Below are 9 crystals that contain bismuth. For each one, the table gives density and band gap. The values come from rev-vdW-DF2 calculations in VASP.

| crystal | structure | density (g/cm³) | band gap (eV) |
|---|---|---|---|
| CuBiS2 | P3m1 | 5.99 | 0.00 |
| TlMo2BiO6 | Pmm2 | 8.86 | 0.00 |
| MnBiO3 | C2/m | 7.22 | 0.00 |
| Bi3SbTe3SeS2 | Cm | 6.97 | 0.16 |
| Bi4TeSe3S2 | Cm | 7.26 | 0.16 |
| MnBi2S4 | R-3m | 6.10 | 0.79 |
| CuBiTeCl2 | Cmcm | 6.10 | 1.20 |
| TaPb2BiO6 | Pmm2 | 8.82 | 1.34 |
| WSiBi2O8 | Pm | 6.89 | 1.67 |

Sorting by density gives no clear order in band gap. The two look unrelated in this set. TlMo2BiO6 and TaPb2BiO6 have nearly the same density: 8.86 g/cm³ and 8.82 g/cm³. Their band gap differs clearly: 0.00 eV against 1.34 eV. 4 crystals here contain oxygen. Their mean density is 7.95 g/cm³. For the others, it is 6.48 g/cm³.